Here we turn to 7 films with (010) faces, whose ionisation energy and minimum direct gap were calculated with r2SCAN. All calculations were made in GPAW, and the table below sets out the results.

```
crystal,crystal structure,film,ionisation energy (eV),minimum direct gap (eV)
AlBN2(010),Cm,5.3 Å,5.2,2.502
Si5Sn(010),Imm2,"11.9 Å, H-capped",4.4,0.816
PbSO3(010),P2_1/m,8.1 Å,6.2,2.909
SiGe(010),Cm,"7.9 Å, H-capped",4.7,1.383
Na3In2CoO6(010),C2/m,14.1 Å,4.0,1.234
ZrHfO4(010),Pc,5.0 Å,7.5,4.035
Ga2InAs3(010),Imm2,18.7 Å,5.1,0.957
```

A higher ionisation energy mostly goes together with a larger minimum direct gap in this table, although some crystals depart from this. Si5Sn(010) is an exception: its ionisation energy is higher than that of Na3In2CoO6(010) (4.4 eV against 4.0 eV), yet its minimum direct gap is smaller, 0.816 eV against 1.234 eV. For AlBN2(010) the ionisation energy is 5.2 eV, for Ga2InAs3(010) it is 5.1 eV, hardly different. The minimum direct gap of the two, 2.502 eV and 0.957 eV, differs clearly.